### Table of crystals of space group P4_2/mnm: volume per atom and net spin moment per atom

Calculated volume per atom and net spin moment per atom are given for 14 crystals of space group P4_2/mnm. The calculations were done with PBE+U in VASP 6.6.1. The mean atomic mass is not a result of the calculations. It follows from the formula.

| crystal | volume per atom (Å³) | mean atomic mass (u) | net moment per atom (μB) |
|---|---|---|---|
| Na2LiNiO3 | 12.58 | 22.8 | 0.00 |
| Li2CoCuO3 | 10.28 | 26.3 | 0.29 |
| Mn2NiF6 | 12.94 | 31.4 | 0.00 |
| Li2CdFeO3 | 12.50 | 32.9 | 0.00 |
| Cr2TeO6 | 10.94 | 36.4 | 0.00 |
| MnCu3O3 | 12.03 | 41.9 | 0.56 |
| Cr2ReO6 | 10.80 | 42.9 | 0.78 |
| Rb2Zn2Ni4O7 | 13.38 | 43.2 | 0.00 |
| Cr2IrO6 | 10.61 | 43.6 | 0.57 |
| CrIr2O6 | 10.79 | 59.2 | 0.26 |
| MnHg2F6 | 16.23 | 63.3 | 0.56 |
| GdCr4Ga2 | 16.13 | 72.1 | 1.08 |
| GdMo4Si2 | 17.15 | 85.3 | 1.03 |
| Gd2WBC | 17.79 | 104.2 | 2.88 |

If only the 3 crystals that contain gadolinium are taken, the mean net spin moment per atom is 1.66 μB. For the others, the mean is 0.27 μB. Crystals with a larger net spin moment per atom mostly have a higher mean atomic mass as well. This is a tendency, not a strict rule. Li2CoCuO3 is an exception. Its net spin moment per atom is larger than that of Rb2Zn2Ni4O7 (0.29 μB against 0.00 μB). Yet its mean atomic mass, 26.3 u, is lower than that of Rb2Zn2Ni4O7, 43.2 u.